The following table reports calculated values of the mean nearest-neighbour distance, density and minimum direct gap for 16 crystals of three elements, obtained at the PW91 level in SIESTA. The column of mean atomic masses derives from the formulas and not from the calculations.

```
crystal   structure  mean nearest-neighbour distance (Å)  density (g/cm³)  minimum direct gap (eV)  mean atomic mass (u)
GaInN2         P3m1                                2.028             6.25                      0.2                 53.14
Rb4AgCl5       Immm                                3.097             3.19                      2.9                 62.70
NaTlO2         R-3m                                2.392             7.54                      0.7                 64.84
ZnCd2Se3      I-4m2                                2.598             5.25                      0.7                 87.85
KMgBi        P4/nmm                                3.253             4.37                      0.4                 90.79
Cd4Se3S         R3m                                2.639             5.17                      0.6                 89.83
K4AgCl5        Immm                                3.004             2.50                      3.0                 44.15
InBP2         P-4m2                                2.205             4.22                      0.5                 46.89
Cd4HgS5         R3m                                2.573             5.11                      0.7                 81.05
CsNbF6          R-3                                2.076             3.66                      5.4                 42.48
Zn4HgS5         R3m                                2.386             4.77                      0.9                 62.24
ZnGa2Se4        I-4                                2.475             4.96                      1.4                 74.39
NaNbO2     P6_3/mmc                                2.211             5.47                      1.6                 36.97
MgCd2S3        P3m1                                2.510             3.85                      1.7                 57.55
GaPO4           I-4                                1.617             3.07                      4.8                 27.45
ZrHfO4         Pmmn                                2.079             8.10                      4.1                 55.62
```

At one end of the range of mean nearest-neighbour distances stands KMgBi with 3.253 Å, at the other GaPO4 with 1.617 Å. In most of these crystals a larger mean nearest-neighbour distance is matched by a higher mean atomic mass, although this holds as a tendency rather than a rule. One pair that goes against it is K4AgCl5 and NaTlO2. Although K4AgCl5 has the larger mean nearest-neighbour distance, 3.004 Å compared with 2.392 Å, its mean atomic mass of 44.15 u is lower than the 64.84 u of NaTlO2.